Below are the band gap, ionisation energy and electron affinity of 12 films that contain selenium. They were calculated with VASP, using HSE06. Structural relaxation had been done earlier with LDA, and those structures were used as input.

| crystal | crystal structure | film | band gap (eV) | ionisation energy (eV) | electron affinity (eV) |
|---|---|---|---|---|---|
| Pb5SeS4(100) | I4/mmm | 4.2 Å | 2.333 | 5.189 | 2.856 |
| Mg4Se3S(11-20) | R3m | 6.2 Å | 3.734 | 6.608 | 2.874 |
| Zn5Se2S3(11-20) | R3m | 7.6 Å | 3.582 | 6.542 | 2.960 |
| ZnSe(110) | zinc blende | 11.8 Å | 3.015 | 6.242 | 3.227 |
| InTlSe2(101) | I4/mcm | 7.6 Å | 1.820 | 5.183 | 3.364 |
| Sc2GeTe2Se2(100) | Imm2 | 5.6 Å | 1.112 | 4.790 | 3.678 |
| Ge2SnTe2Se(11-20) | P3m1 | 4.1 Å | 1.080 | 4.854 | 3.774 |
| BiSeI(010) | Pnma | 8.4 Å | 2.432 | 6.400 | 3.968 |
| BeSe(110) | zinc blende | 5.4 Å | 2.627 | 6.657 | 4.029 |
| Bi2Se3(100) | Pnma | 17.5 Å | 1.456 | 5.596 | 4.141 |
| CdHgSeS(11-20) | R3m | 8.4 Å | 1.928 | 6.116 | 4.188 |
| TlSe(101) | I4/mcm | 10.3 Å | 1.121 | 5.313 | 4.192 |

At 6.657 eV, BeSe(110) showed the highest ionisation energy of the table. Sc2GeTe2Se2(100) showed the lowest ionisation energy, at 4.790 eV. Crystals with a larger band gap mostly had a higher ionisation energy as well. One exception was Pb5SeS4(100): its band gap was larger than that of Bi2Se3(100) (2.333 eV against 1.456 eV), yet its ionisation energy was lower (5.189 eV against 5.596 eV). Zn5Se2S3(11-20) and BeSe(110) formed a further exception: Zn5Se2S3(11-20) had the larger band gap of the two (3.582 eV against 2.627 eV), yet its ionisation energy of 6.542 eV was lower than the 6.657 eV of BeSe(110).